# Surface energy, mean nearest-neighbour distance and ionisation energy for a set of films that contain magnesium

The following table collects the calculated surface energy, mean nearest-neighbour distance and ionisation energy of 10 films that contain magnesium. The calculations were carried out in VASP 6.6.1 at the r2SCAN level.

```
crystal,crystal structure,film,surface energy (J/m²),mean nearest-neighbour distance (Å),ionisation energy (eV)
MgTe(10-10),NiAs type,14.5 Å,0.483,2.9293,5.947
CaMg2Sb2(10-11),P-3m1,10.6 Å,0.813,2.8593,5.127
MgCdTe2(11-20),R3m,6.9 Å,0.350,2.7610,5.729
MgSe(11-20),wurtzite,6.3 Å,0.536,2.5120,6.293
MgCdS2(11-20),R-3m,7.6 Å,0.802,2.4834,5.420
Mg2C(110),antifluorite,11.5 Å,1.510,2.2861,4.087
NaMgF3(001),Pnma,5.3 Å,0.758,1.9851,8.182
MgF2(001),Pa-3,4.9 Å,0.916,1.9127,8.730
MgZnO2(11-20),R3m,6.5 Å,1.342,1.9018,5.750
MgGeO3(001),Pnma,7.4 Å,1.549,1.8962,6.990
```

The mean nearest-neighbour distance ranges from 1.8962 Å for MgGeO3(001) to 2.9293 Å for MgTe(10-10). Crystals with a larger mean nearest-neighbour distance tend to have a lower surface energy.

A counterexample is provided by CaMg2Sb2(10-11) and MgSe(11-20). The mean nearest-neighbour distance is 2.8593 Å for CaMg2Sb2(10-11) and 2.5120 Å for MgSe(11-20), so that of CaMg2Sb2(10-11) is larger. The surface energy is 0.813 J/m² for CaMg2Sb2(10-11) and 0.536 J/m² for MgSe(11-20), so that of CaMg2Sb2(10-11) is higher. The mean nearest-neighbour distance hardly distinguishes MgF2(001) from MgGeO3(001) (1.9127 Å against 1.8962 Å). The surface energy, however, is 0.916 J/m² for MgF2(001) and 1.549 J/m² for MgGeO3(001).